### Change in volume per atom and substitution energy, point defects in crystals that contain titanium

Entries: 9 point defects in crystals that contain titanium. For each, change in volume per atom and substitution energy as calculated with r2SCAN+rVV10 (unnamed code).

```
crystal,crystal structure,defect,change in volume (%),substitution energy (eV)
Sr3Ti2O7,I4/mmm,"P-doped, cell of 48 atoms",3.30,8.166
TiSe2,CdI2 type,"Mn-doped, cell of 27 atoms",-0.10,2.035
TiRu,CsCl type,"Fe-doped, cell of 32 atoms",-0.66,1.315
TiNb2Mo3,P4/mmm,"Cr-doped, cell of 24 atoms",-1.58,0.829
TiSn3S8,R-3m,"Sb-doped, cell of 48 atoms",0.11,0.816
Ti5Ga4,P6_3/mcm,"Pb-doped, cell of 36 atoms",1.91,0.699
Ti,P6/mmm,"Mn-doped, cell of 36 atoms",-0.71,0.528
Ti3Ga,P6_3/mmc,"Al-doped, cell of 24 atoms",0.44,0.253
NaTiO2,R3m,"Zr-doped, cell of 28 atoms",3.07,-0.074
```

Checked change in volume per atom against substitution energy: no clear connection in these data. Range of change in volume per atom: from −1.58 % for Cr-doped TiNb2Mo3 to 3.30 % for P-doped Sr3Ti2O7.

Defect energies: neutral defects, atoms exchanged with the pure elements.